### Calculated band gap and mean nearest-neighbour distance for crystals that contain indium

This report covers 14 crystals that contain indium. Their band gap and mean nearest-neighbour distance were obtained from MS2 calculations carried out with VASP.

\begin{tabular}{lrr}
\hline
crystal & band gap (eV) & mean nearest-neighbour distance (Å) \\
\hline
In2Sn (antifluorite) & 0.000 & 3.076 \\
In2Pt (antifluorite) & 0.000 & 2.754 \\
InAlSb2 (P-4m2) & 0.954 & 2.718 \\
InSb (rock salt) & 0.000 & 3.010 \\
Al3InP3N (Pmm2) & 1.267 & 2.242 \\
Al3InAsP3 (Pmm2) & 1.684 & 2.408 \\
Li2MgIn (Heusler) & 0.000 & 2.880 \\
InN (wurtzite) & 0.000 & 2.164 \\
AlInP2 (R3m) & 1.651 & 2.407 \\
In4SbP3 (P-43m) & 0.331 & 2.606 \\
GaInSb2 (C222) & 0.000 & 2.870 \\
AlInAs2 (P-4m2) & 1.179 & 2.510 \\
InSb (zinc blende) & 0.000 & 2.825 \\
LiIn2Pt (Heusler) & 0.000 & 2.812 \\
\hline
\end{tabular}

There is a tendency in the table: a larger band gap mostly comes with a smaller mean nearest-neighbour distance. An example that breaks the trend is InAlSb2, which has a larger band gap than InN (0.954 eV and 0.000 eV) but a mean nearest-neighbour distance that is larger (2.718 Å and 2.164 Å).